The table lists distance to the site's neighbours and substitution energy for 9 point defects in crystals that contain silicon, calculated with SG4 in VASP 6.6.1.

```
crystal      crystal structure                             defect  mean distance to neighbours (Å)  substitution energy (eV)
Nb3Si                    Pm-3n         Hf-doped, cell of 32 atoms                           2.9678                      0.36
ZrNi2Si2                I4/mmm         Ta-doped, cell of 25 atoms                           2.9416                      1.64
Si7Ge                     R-3m         Sb-doped, cell of 32 atoms                           2.6787                      0.36
FeSi                 CsCl type         Sn-doped, cell of 32 atoms                           2.4703                      3.00
NiSi                     P2_13          C-doped, cell of 32 atoms                           2.3754                      3.99
ScSiSe3                      –  Ge-doped, sheet, cell of 40 atoms                           2.3555                      0.47
ZnCuAgSiTe4                I-4          B-doped, cell of 32 atoms                           2.2980                      1.09
SrSiO3        cubic perovskite         Bi-doped, cell of 40 atoms                           2.2785                      6.88
SiC                     P6_3mc         Au-doped, cell of 32 atoms                           2.1137                      5.92
```

The largest distance to the site's neighbours in the table belongs to Hf-doped Nb3Si (2.9678 Å), the smallest to Au-doped SiC (2.1137 Å). A higher substitution energy generally goes with a smaller distance to the site's neighbours, though not in every case. Ta-doped ZrNi2Si2 and Ge-doped ScSiSe3 break the pattern. Substitution energy: 1.64 eV for Ta-doped ZrNi2Si2, 0.47 eV for Ge-doped ScSiSe3. Distance to the site's neighbours: 2.9416 Å for Ta-doped ZrNi2Si2, 2.3555 Å for Ge-doped ScSiSe3, so the distance to the site's neighbours of Ta-doped ZrNi2Si2 is larger.

The defect energies are for neutral defects, with atoms exchanged with the pure elements.